### Crystals of space group Amm2: densities of states near the Fermi level

I calculated the densities of states near the Fermi level of 9 crystals of space group Amm2 with LDA in GPAW, and the table below lists the results. I used structures relaxed beforehand with PBEsol. Mean atomic masses follow from the formulas alone.

\begin{tabular}{lrr}
\hline
crystal & DOS within 0.2 eV of the Fermi level (states/eV per atom) & mean atomic mass (u) \\
\hline
ZrPtSi4 & 0.472 & 66.44 \\
PdPt3Si4 & 0.143 & 100.50 \\
In2Cu & 0.384 & 97.73 \\
W2Si3Ge & 0.122 & 87.43 \\
RbB3C5 & 0.185 & 19.77 \\
GaFe4Os2Sn & 1.149 & 99.03 \\
CrW2CN2 & 0.464 & 76.62 \\
Cu5AuSn2 & 0.257 & 94.02 \\
Ti2Co5Ir & 1.367 & 72.83 \\
\hline
\end{tabular}

I checked whether the mean atomic mass tracks the density of states near the Fermi level, and in this set it does not in any clear way. Ti2Co5Ir has the highest density of states near the Fermi level in the table (1.367 states/eV per atom), and W2Si3Ge has the lowest density of states near the Fermi level (0.122 states/eV per atom).